The following table contains calculated values of effective hole mass, effective electron mass and minimum direct gap for 8 crystals of space group R3m. The calculations were carried out in SIESTA with PBE+D3(BJ). Before these calculations, the crystal structures had been relaxed with PBE. The mean atomic mass in the table is not a result of the calculations. It follows directly from the formula.

\begin{tabular}{lrrrr}
\hline
crystal & hole mass (mₑ) & electron mass (mₑ) & mean atomic mass (u) & minimum direct gap (eV) \\
\hline
Ga7As6P & 0.071 & 0.03 & 69.18 & 0.41 \\
Al2Ga3As4P & 0.149 & 0.07 & 59.38 & 0.83 \\
MgZn6Se7 & 0.291 & 0.11 & 69.24 & 1.42 \\
Zn5SeS4 & 0.418 & 0.16 & 53.41 & 1.72 \\
Mg2ZnCdO4 & 1.180 & 0.23 & 36.30 & 1.41 \\
MgAlInO4 & 2.696 & 0.30 & 32.87 & 2.64 \\
Al4InAs2P3 & 0.307 & 0.35 & 46.55 & 1.84 \\
SiC & 0.635 & 0.52 & 20.05 & 2.94 \\
\hline
\end{tabular}

The largest effective electron mass in the table is found for SiC (0.52 mₑ), and the smallest effective electron mass for Ga7As6P (0.03 mₑ). It can be seen that minimum direct gap and effective electron mass mostly rise together: the crystals with a larger minimum direct gap usually have a larger effective electron mass. Not all crystals follow the trend, as MgZn6Se7 and Mg2ZnCdO4 show. The minimum direct gap is larger for MgZn6Se7 (1.42 eV versus 1.41 eV), but the effective electron mass of MgZn6Se7, 0.11 mₑ, is smaller than that of Mg2ZnCdO4, 0.23 mₑ.